## Crystals that contain selenium: formation energy and mean nearest-neighbour distance

The table below gives the formation energy and mean nearest-neighbour distance of 10 crystals that contain selenium, calculated with r2SCAN+D3(BJ) in VASP. The mean atomic mass in the table is not a calculated result. It follows directly from the chemical formula.

```
crystal,mean atomic mass (u),formation energy (eV/atom),mean nearest-neighbour distance (Å)
GeSnSe2S2 (P1),68.90,-0.3899,2.309
Re2Mo2SeS7 (P3m1),72.31,-0.6878,2.405
TaGaSe2S2 (Pm),78.79,-0.8132,2.412
Ga8TeSe6S (Cm),74.45,-0.6489,2.439
Al2Ga6Te3Se3S2 (Pm),72.26,-0.6023,2.453
WTeSe (P-3m1),130.14,-0.3180,2.601
Hf3TiSe8 (P-3m1),101.26,-1.4897,2.613
TaMoTe2Se2 (P3m1),115.01,-0.5608,2.629
Hf2TeSe3 (P-3m1),120.25,-1.4085,2.715
Te5Se (C2),119.50,-0.0027,2.738
```

In most cases, going to a crystal with a larger mean nearest-neighbour distance also brings a higher mean atomic mass. A counterexample is Al2Ga6Te3Se3S2, which has a larger mean nearest-neighbour distance than TaGaSe2S2 (2.453 Å against 2.412 Å) and still a mean atomic mass that is lower (72.26 u against 78.79 u). Here is a further case. Compare TaMoTe2Se2, whose mean nearest-neighbour distance is 2.629 Å, with WTeSe, whose mean nearest-neighbour distance is 2.601 Å. Although TaMoTe2Se2 has the larger mean nearest-neighbour distance, its mean atomic mass of 115.01 u is lower than the 130.14 u found for WTeSe. If we sort the table by mean nearest-neighbour distance, Te5Se comes out on top with 2.738 Å and GeSnSe2S2 at the bottom with 2.309 Å. Take WTeSe and Hf3TiSe8. Their mean nearest-neighbour distances are close, 2.601 Å and 2.613 Å, while their mean atomic masses are clearly apart, 130.14 u and 101.26 u.